The table lists 13 crystals that contain sulfur with their mean nearest-neighbour distance and density, calculated with PBE in GPAW. The mean atomic mass was obtained from the chemical formula rather than from the calculations.

\begin{tabular}{lrrr}
\hline
crystal & mean atomic mass (u) & mean nearest-neighbour distance (Å) & density (g/cm³) \\
\hline
Sr2RuS2O2 (Imm2) & 53 & 2.3173 & 4.76 \\
Al2Cu2Se3S (C2) & 56 & 2.3501 & 4.36 \\
GaW4S8 (F-43m) & 82 & 2.3508 & 7.47 \\
Au2S3 (Fdd2) & 98 & 2.3840 & 7.46 \\
Zn2TeS (R3m) & 73 & 2.4377 & 4.91 \\
Zn2TeS (P6\_3mc) & 73 & 2.4408 & 4.90 \\
ZnPbSeS (P6\_3mc) & 96 & 2.5466 & 6.02 \\
AgBiS (Pnma) & 116 & 2.5514 & 6.61 \\
NaVS2 (R3m) & 35 & 2.5562 & 3.11 \\
Sn2SeS3 (Ima2) & 69 & 2.6214 & 4.53 \\
Cd3SnSe2S2 (P3m1) & 85 & 2.6400 & 4.77 \\
SrSnS3 (P6\_3/mmc) & 61 & 2.7305 & 3.94 \\
Pb6SeS5 (C2/m) & 124 & 2.9948 & 7.46 \\
\hline
\end{tabular}

The density ranges from 3.11 g/cm³ for NaVS2 to 7.47 g/cm³ for GaW4S8. A higher density tends to go with a higher mean atomic mass in this table. GaW4S8 and AgBiS go against this tendency: GaW4S8 has the higher density (7.47 g/cm³ against 6.61 g/cm³), yet its mean atomic mass, 82 u, is lower than that of AgBiS, 116 u. The heavier atoms of AgBiS do not make it denser than GaW4S8, because they are spread over more space. Its volume per atom, 29.222 Å³, exceeds the 18.156 Å³ of GaW4S8, and density is mass divided by volume per atom. The density is 7.47 g/cm³ for GaW4S8 and 7.46 g/cm³ for Pb6SeS5, nearly the same. The mean atomic mass, however, is 82 u for GaW4S8 and 124 u for Pb6SeS5. Averaged over the 3 crystals that contain tin, the density is 4.41 g/cm³. For the remaining crystals the mean is 5.71 g/cm³.